Unnamed-code calculations with PBEsol provided the Poisson's ratio, band gap and bulk modulus of the 6 crystals of space group Cmc2_1 in the table.

| crystal | Poisson's ratio | band gap (eV) | bulk modulus (GPa) |
|---|---|---|---|
| Hf2N2O | 0.386 | 3.31 | 86.5 |
| MnSe | 0.401 | 1.33 | 51.5 |
| MnTe | 0.400 | 1.16 | 41.3 |
| MnS | 0.387 | 1.14 | 56.2 |
| Sr2ZnAsP | 0.246 | 0.53 | 49.8 |
| TaNbN2 | 0.218 | 0.00 | 350.2 |

In general, the band gap is larger where the Poisson's ratio is higher. MnTe and Hf2N2O are one exception. MnTe has the higher Poisson's ratio of the two, 0.400 compared with 0.386, while its band gap, 1.16 eV, is smaller than that of Hf2N2O, 3.31 eV. Although their Poisson's ratio is almost equal, 0.386 for Hf2N2O and 0.387 for MnS, the two differ clearly in band gap: 3.31 eV against 1.14 eV.